**The distance to the site's neighbours and change in volume per atom of point defects in crystals that contain antimony**

The table lists the distance to the site's neighbours and change in volume per atom of 6 point defects in crystals that contain antimony, calculated with PBE in VASP.

| crystal | crystal structure | defect | mean distance to neighbours (Å) | change in volume (%) |
|---|---|---|---|---|
| Ag3Sb | Pmmn | 25% Si, +1% biaxial strain in the (010) plane | 2.9622 | -1.9 |
| Sb | R-3m | As-doped, cell of 32 atoms | 2.7705 | -0.9 |
| BaCa2SbN | P4/mmm | 12.5% O | 2.6164 | -0.2 |
| Ga2SbP | P-4m2 | 12.5% Sn | 2.6023 | -0.1 |
| Ga4BiSb3 | P-4m2 | S-doped, cell of 32 atoms | 2.5707 | -1.0 |
| AlGa2SbP2 | P3m1 | S-doped, cell of 24 atoms | 2.5486 | 1.4 |

S-doped AlGa2SbP2 has the largest change in volume per atom in the table at 1.4 %, while Ag3Sb with 25% Si has the smallest at -1.9 %. In most cases, the distance to the site's neighbours is smaller where the change in volume per atom is larger. BaCa2SbN with 12.5% O departs from this trend: its change in volume per atom of -0.2 % exceeds the -1.0 % of S-doped Ga4BiSb3, yet its distance to the site's neighbours of 2.6164 Å is larger than the 2.5707 Å of S-doped Ga4BiSb3. The mean change in volume per atom is 0.1 % among the 3 crystals that contain gallium and -1.0 % among the others.